This table covers 6 crystals of three elements. The columns give formation energy and band gap, calculated with HSE06 in VASP 6.6.1. The mean atomic mass comes from the formula, not from the calculations.

| crystal | formation energy (eV/atom) | band gap (eV) | mean atomic mass (u) |
|---|---|---|---|
| Bi3As5Te6 (Pm) | −0.017 | 0.000 | 126 |
| TiGeO3 (cubic perovskite) | −2.045 | 3.175 | 34 |
| Cd2SeS (I-42d) | −0.748 | 1.766 | 84 |
| K7LiO4 (P-43m) | −0.991 | 3.159 | 29 |
| Ge4Te3Se (Pm) | −0.077 | 0.635 | 94 |
| CsPbI3 (Pnma) | −1.217 | 3.255 | 144 |

Where the band gap is larger, the formation energy is mostly lower. Compare CsPbI3 and TiGeO3. For CsPbI3, the band gap is 3.255 eV, for TiGeO3 it is 3.175 eV. So the band gap of CsPbI3 is larger. But the formation energy of CsPbI3, −1.217 eV/atom, is higher than that of TiGeO3, −2.045 eV/atom.

TiGeO3 and K7LiO4 have nearly the same band gap, 3.175 eV and 3.159 eV. Their formation energy differs clearly: −2.045 eV/atom against −0.991 eV/atom. The formation energy is highest for Bi3As5Te6 (−0.017 eV/atom) and lowest for TiGeO3 (−2.045 eV/atom).